Calculated volume per atom, density, formation energy and maximum atomic spin moment of crystals of three elements

Listed below are the volume per atom, density, formation energy and maximum atomic spin moment of 12 crystals of three elements. None of the values is taken from experiment: each was calculated with PBEsol, with VASP used for the runs.

```
crystal   structure  volume per atom (Å³)  density (g/cm³)  formation energy (eV/atom)  max. spin moment of an atom (μB)
Na2ReCl6      Fm-3m                  24.3             3.38                      −1.121                             2.288
Rb3CeF6       Fm-3m                  23.3             3.64                      −3.149                             0.907
Ba2EuSi6      P-3m1                  23.0             4.78                      −0.469                             6.469
SrEuGa8        C2/m                  20.1             6.60                      −0.466                             6.557
Mn5CdSe      P4/mmm                  14.2             7.78                       0.279                             3.168
DyYN2        P4/mmm                  14.2             8.19                      −1.823                             4.863
GaFe2Pt       F-43m                  12.8            12.17                      −0.259                             2.765
Co3PdIr        P2/m                  12.3            12.89                       0.120                             1.909
Ca2FeO3        Immm                  12.1             4.20                      −2.415                             2.312
TiMn2O4      spinel                  11.3             4.67                      −2.091                             4.345
FeNi2Cu         R3m                  10.8             9.13                       0.038                             2.312
TiNiO3          R-3                   9.8             5.23                      −2.164                             1.485
```

On the whole, a higher formation energy is accompanied by a higher density, though some exceptions occur. The trend does not hold for Na2ReCl6 and TiNiO3: although Na2ReCl6 has the higher formation energy of the two (−1.121 eV/atom against −2.164 eV/atom), its density of 3.38 g/cm³ is lower than the 5.23 g/cm³ of TiNiO3.